# Crystals of space group I4/mcm: density and mean nearest-neighbour distance

For this table we took 14 crystals of space group I4/mcm and ran SevenNet-l3i5 calculations in SevenNet to get their density and mean nearest-neighbour distance. Mean atomic mass was taken straight from the formula rather than from the calculations.

```
crystal  density (g/cm³)  mean atomic mass (u)  mean nearest-neighbour distance (Å)
MgGeO3             4.862                  29.0                               1.9520
Ba3VO5             5.467                  60.3                               2.2393
Zr2Si              5.974                  70.2                               2.7745
InTlSe2            6.621                 119.3                               2.8614
GaInO3             6.908                  46.5                               2.0080
Cr2C               7.129                  38.7                               2.1234
FeSn2              8.477                  97.8                               2.7522
TiRu2              9.156                  83.3                               2.5594
WP2                9.290                  81.9                               2.3128
Zr2Ir             10.143                 124.9                               2.8273
WAs2              10.890                 111.2                               2.5478
WSb2              11.070                 142.5                               2.8903
Ta5Si3            12.776                 123.6                               2.5729
Hf2Ni             12.863                 138.6                               2.6899
```

There was a rough trend: a higher mean atomic mass tended to come with a higher density. An exception we marked was InTlSe2. Its mean atomic mass of 119.3 u was higher than the 81.9 u of WP2, but its density of 6.621 g/cm³ came out lower than the 9.290 g/cm³ of WP2.

The atoms of InTlSe2 were heavier than those of WP2, yet InTlSe2 came out less dense. That was because each atom occupied more volume, 29.92 Å³ compared with 14.64 Å³. Another case like that was Zr2Si versus Cr2C. The mean atomic mass of Zr2Si came out at 70.2 u and that of Cr2C at 38.7 u, so Zr2Si was ahead there, but the density of Zr2Si was lower at 5.974 g/cm³, compared with 7.129 g/cm³ for Cr2C. We found that Zr2Si was less dense than Cr2C even though its atoms were heavier. The reason was that they took up more room: 19.51 Å³ per atom against 9.01 Å³.